We calculate maximum zone-centre phonon frequency without LO shift and mean nearest-neighbour distance for 12 crystals of four elements with HSE06, using the unnamed plane-wave code, and list them below.

| crystal | structure | max. phonon at Γ, no LO shift (cm⁻¹) | mean nearest-neighbour distance (Å) |
|---|---|---|---|
| Ga2Cu2Se3S | C2 | 335.04 | 2.3512 |
| Mg2GaAgTe4 | I-42m | 258.89 | 2.6994 |
| In2CuAgS4 | I-4 | 326.94 | 2.4130 |
| ZnTlAsSe | R3m | 218.09 | 2.5317 |
| GaIn3Sb2P2 | R3m | 346.10 | 2.5778 |
| ZrCdCu2Te4 | Aem2 | 232.76 | 2.6344 |
| Zn2InCuS4 | I-42m | 335.40 | 2.3581 |
| Zn2GaCuTe4 | I-42m | 203.00 | 2.6228 |
| ZnAg2SnS4 | I-4 | 346.33 | 2.4175 |
| ZnCu2SiS4 | Pmn2_1 | 531.43 | 2.2053 |
| Ti2SiGeO8 | I-4m2 | 988.28 | 1.7225 |
| Ba2ScTaO6 | Fm-3m | 825.79 | 2.1886 |

As a rule, where the maximum zone-centre phonon frequency without LO shift is higher, the mean nearest-neighbour distance is smaller. Exceptions exist, among them GaIn3Sb2P2 and In2CuAgS4. The maximum zone-centre phonon frequency without LO shift of GaIn3Sb2P2 is higher (346.10 cm⁻¹ versus 326.94 cm⁻¹), while its mean nearest-neighbour distance is larger (2.5778 Å versus 2.4130 Å). Of all entries, Zn2GaCuTe4 shows the lowest maximum zone-centre phonon frequency without LO shift, 203.00 cm⁻¹, and Ti2SiGeO8 the highest maximum zone-centre phonon frequency without LO shift, 988.28 cm⁻¹.